For 17 crystals of space group Pm the table gives mean nearest-neighbour distance and density. The numbers were calculated with PET-MAD-S 1.6+D3(BJ), run in UPET 0.3.1. The mean atomic mass is not a calculated result. It follows directly from the formula.

```
crystal	mean nearest-neighbour distance (Å)	density (g/cm³)	mean atomic mass (u)
Al8Te3Se3S2	2.44	3.513	56.2
NaSbBr2Cl2	2.72	3.564	62.6
La2Br5Cl	3.05	4.927	89.1
Ga8Te3Se3S2	2.45	4.974	77.6
Zn3HgS4	2.35	5.255	65.6
In8Te3Se3S2	2.64	5.405	100.1
Cd3HgS4	2.53	5.488	83.3
Bi4S4BrCl3	2.71	6.073	95.9
ZrHf3Se4S4	2.58	6.174	89.2
Cd3HgSe4	2.64	6.196	106.7
Bi2Sb2Se3S3	2.77	6.254	99.5
InSb3Te4Se2	2.88	6.266	114.8
ScBiSb2Te3Se3	2.81	6.268	111.7
Sc2InBiTe6	2.90	6.296	117.9
Bi2Sb2Te3Se3	2.93	6.926	128.1
W3MoSe4S4	2.44	7.811	91.0
SnPb3O4	2.19	8.836	100.5
```

On the whole, the crystals with a higher mean atomic mass are also the ones with a higher density. Cd3HgSe4 breaks this: its mean atomic mass is higher than that of W3MoSe4S4, 106.7 u against 91.0 u, yet its density is lower, 6.196 g/cm³ against 7.811 g/cm³. Why is Cd3HgSe4 less dense than W3MoSe4S4 when its atoms are heavier? Density is mean atomic mass over volume per atom. The volume per atom of Cd3HgSe4 is 28.598 Å³, against 19.337 Å³ for W3MoSe4S4, and that more than cancels the extra mass.